Here are 9 crystals with the Heusler structure with their lattice parameter a and elastic constant C11. The values come from r2SCAN calculations run in the unnamed code.

| crystal | a (Å) | C11 (GPa) |
|---|---|---|
| ErYCu2 | 6.879 | 121.45 |
| Zn2CuAu | 6.092 | 135.63 |
| LiGa2Rh | 6.007 | 139.25 |
| FeCo2Pb | 6.075 | 216.16 |
| NbNiMo2 | 6.209 | 245.98 |
| VRuGe2 | 6.105 | 261.35 |
| Al2NiRu | 5.846 | 291.62 |
| Ti2NbPt | 6.333 | 297.49 |
| RuWGe2 | 6.132 | 323.23 |

The largest lattice parameter a belongs to ErYCu2 (6.879 Å), the smallest to Al2NiRu (5.846 Å). There is no clear trend linking lattice parameter a to elastic constant C11 among these crystals.